For this table I ran Quantum ESPRESSO with LDA on 10 crystals that contain sulfur and took their densities of states near the Fermi level from the output. All structures had been relaxed with PBE+D3(BJ) first, and I used them as they were. I added the mean atomic mass for comparison, but it comes straight from the formula rather than from the calculations.

| crystal | structure | mean atomic mass (u) | DOS within 0.2 eV of the Fermi level (states/eV per atom) |
|---|---|---|---|
| TiSeS | P-3m1 | 52.97 | 0.29 |
| VSnSeS3 | P3m1 | 57.47 | 0.42 |
| CdGeS3 | R3m | 56.24 | 0.43 |
| NbWSe3S | P3m1 | 90.95 | 0.46 |
| TaSeS | P3m1 | 97.33 | 0.50 |
| ReMoTeS3 | P3m1 | 84.32 | 0.50 |
| TiTeS | P-3m1 | 69.18 | 0.62 |
| Re2TeSe2S | P3m1 | 115.00 | 0.74 |
| NbReSe2S2 | P3m1 | 83.53 | 0.77 |
| PtReSeS3 | P3m1 | 92.74 | 0.88 |

As far as I can see, density of states near the Fermi level and mean atomic mass tend to rise together here. One case that goes against this is NbReSe2S2 and TaSeS: NbReSe2S2 has the higher density of states near the Fermi level of the two (0.77 states/eV per atom against 0.50 states/eV per atom), yet its mean atomic mass of 83.53 u is lower than the 97.33 u of TaSeS. Of all the crystals here, PtReSeS3 has the highest density of states near the Fermi level, 0.88 states/eV per atom, and TiSeS the lowest density of states near the Fermi level, 0.29 states/eV per atom.